The following values of the formation energy, net spin moment per atom and lattice parameter a refer to 6 crystals of space group Im-3m and were obtained from LDA calculations performed with VASP.

| crystal | formation energy (eV/atom) | net moment per atom (μB) | a (Å) |
|---|---|---|---|
| Co7Ru | 0.250 | 1.51 | 5.5496 |
| Fe7Ru | 0.093 | 1.84 | 5.5858 |
| Fe4Co3Pd | 0.145 | 2.02 | 5.6445 |
| Fe7Pt | 0.052 | 2.11 | 5.6641 |
| Fe7Pd | 0.121 | 2.03 | 5.6360 |
| Fe7Co | 0.015 | 2.03 | 5.5106 |

The largest net spin moment per atom in the table belongs to Fe7Pt (2.11 μB), the smallest to Co7Ru (1.51 μB). A tendency can be seen for the net spin moment per atom to be smaller in those crystals whose formation energy is higher. One departure from this pattern concerns Fe4Co3Pd and Fe7Ru. The formation energy of Fe4Co3Pd is higher (0.145 eV/atom against 0.093 eV/atom), while its net spin moment per atom is larger (2.02 μB against 1.84 μB).